Listed here are the volume per atom and density of 12 crystals of space group I-4, as obtained from PET-MAD-S 1.6+D3(BJ) calculations run in UPET. The mean atomic mass column needs no calculation, since it follows from the formula alone.

```
crystal,mean atomic mass (u),volume per atom (Å³),density (g/cm³)
AlGa4P5,46.1,20.0,3.8
AlGaAg2Se4,78.5,24.3,5.4
TiSnS4,49.1,25.7,3.2
In2CdSe4,94.0,28.5,5.5
ZnAlBiS4,61.4,24.1,4.2
NaIn2AgS4,61.1,25.1,4.0
ZnGa2S4,47.6,20.5,3.9
GaInHgTe4,127.9,33.2,6.4
CsAs4F13,37.8,16.4,3.8
ZnBeGaCuS4,42.0,17.4,4.0
GaInAg2Te4,113.8,31.8,6.0
AlGaAu2S4,77.4,20.6,6.2
```

In most cases, the crystals with a higher mean atomic mass are also those with a larger volume per atom. One exception is AlGaAu2S4. Its mean atomic mass is higher than that of TiSnS4 (77.4 u against 49.1 u), and still its volume per atom, at 20.6 Å³, is smaller than that of TiSnS4, at 25.7 Å³. Averaged over the 4 crystals that contain indium, the volume per atom is 29.7 Å³. The remaining crystals give a mean of 21.1 Å³.